**Calculated values of effective electron mass and effective hole mass for crystals that contain molybdenum**

For 11 crystals that contain molybdenum, I calculated the effective electron mass and effective hole mass with r2SCAN as implemented in VASP 6.6.1. The results are collected in the following table. Before these calculations, I relaxed all structures with PBE+D3(BJ). The mean atomic mass follows from the formula alone and is not a result of the calculations.

| crystal | mean atomic mass (u) | electron mass (mₑ) | hole mass (mₑ) |
|---|---|---|---|
| Mo2Se3S (P3m1) | 76.8 | 0.64 | 1.061 |
| MoTeSe (P6_3mc) | 100.8 | 0.48 | 0.993 |
| Mo2TeSeS2 (P3m1) | 77.1 | 0.59 | 0.902 |
| Mo4Te2SeS5 (Pm) | 73.2 | 0.61 | 0.865 |
| WMoSe4 (Pmma) | 99.3 | 0.63 | 0.841 |
| WMoSe4 (P-6m2) | 99.3 | 0.49 | 0.829 |
| MoSeS (P-6m2) | 69.0 | 0.62 | 0.757 |
| Mo2SeS3 (P3m1) | 61.2 | 0.56 | 0.735 |
| WMo3S8 (P-6m2) | 60.7 | 0.58 | 0.686 |
| MoS2 (P6_3/mmc) | 53.4 | 0.57 | 0.674 |
| WMoO4 (P-6m2) | 57.3 | 0.64 | 0.493 |

In this set, the effective hole mass is largest for Mo2Se3S and smallest for WMoO4. There is a general tendency for the effective hole mass to be larger when the mean atomic mass is higher. The tendency does not hold for WMoSe4 (Pmma) and Mo2Se3S. The mean atomic mass of WMoSe4 (Pmma) is higher (99.3 u, against 76.8 u for Mo2Se3S). Its effective hole mass is smaller (0.841 mₑ, against 1.061 mₑ). The mean effective hole mass is 0.873 mₑ among the 8 crystals that contain selenium and 0.618 mₑ among the others.